# Crystals of space group Cmmm: formation energy and mean nearest-neighbour distance

We run PBE calculations in VASP 6.6.1 on 20 crystals of space group Cmmm and collect their formation energy and mean nearest-neighbour distance in the table below.

| crystal | formation energy (eV/atom) | mean nearest-neighbour distance (Å) |
|---|---|---|
| Mg2TiB6 | -0.40 | 1.9825 |
| ZrTiNb2B8 | -0.88 | 1.9973 |
| In2CoAu | 0.00 | 2.7652 |
| HfTi3N4 | -1.72 | 2.1524 |
| Fe4Co3Ni | -0.02 | 2.4581 |
| HfTiCo4Si4 | -0.69 | 2.3533 |
| VIr3O8 | -1.19 | 1.9542 |
| GaIn7 | 0.01 | 3.2352 |
| Y2ScTaO7 | -3.25 | 2.0991 |
| MgIn2Sn | -0.04 | 3.2445 |
| CrWSi4 | -0.32 | 2.5499 |
| Fe5Ni | 0.01 | 2.4637 |
| Zr3NbN4 | -1.57 | 2.2712 |
| Fe5NiPt2 | -0.12 | 2.6046 |
| HfTaSi2 | -0.33 | 2.6385 |
| Y3NbO7 | -3.34 | 2.1024 |
| Zr2SiGeO8 | -2.64 | 1.8923 |
| Fe4PdRu | 0.11 | 2.4724 |
| MnMoO4 | -1.83 | 1.9615 |
| VBrN | -0.38 | 2.1244 |

If we compare any two crystals, the one with the higher formation energy most often has the larger mean nearest-neighbour distance as well. Not every pair follows it. Mg2TiB6 has a formation energy of -0.40 eV/atom and HfTi3N4 one of -1.72 eV/atom, but the mean nearest-neighbour distance of Mg2TiB6 is 1.9825 Å, which is smaller than the 2.1524 Å of HfTi3N4.

Another pair that doesn't fit is VIr3O8 and Y3NbO7. If you put their numbers side by side, the formation energy is -1.19 eV/atom for VIr3O8 and -3.34 eV/atom for Y3NbO7, so VIr3O8 has the higher formation energy. The mean nearest-neighbour distance, though, is 1.9542 Å for VIr3O8 and 2.1024 Å for Y3NbO7, which makes it smaller for VIr3O8. Averaging the formation energy over the 5 crystals that contain oxygen gives -2.45 eV/atom. Over the remaining crystals it gives -0.42 eV/atom.